### Minimum direct gaps in crystals that contain selenium, computed values

Calculated values only: minimum direct gaps of 6 crystals that contain selenium, obtained with VASP at the DD-r2SCANH level. Geometries come from an earlier relaxation with r2SCAN+D3(BJ). Unlike the other columns, the mean atomic mass needs no calculation, only the formula.

| crystal | mean atomic mass (u) | minimum direct gap (eV) |
|---|---|---|
| Al2SeS (Cm) | 41.25 | 3.659 |
| MoSe2 (P6_3/mmc) | 84.63 | 1.836 |
| HgSe (P3_221) | 139.78 | 1.641 |
| InSe (R3m) | 96.90 | 1.427 |
| In2SeS (Cm) | 85.17 | 2.281 |
| BSe (R-3m) | 44.89 | 4.114 |

Broadly, where the mean atomic mass is higher, the minimum direct gap is smaller. Compare HgSe with InSe. The mean atomic mass of HgSe is 139.78 u, that of InSe 96.90 u, and yet the minimum direct gap of HgSe (1.641 eV) is larger than that of InSe (1.427 eV). The minimum direct gap ranges from 1.427 eV for InSe to 4.114 eV for BSe.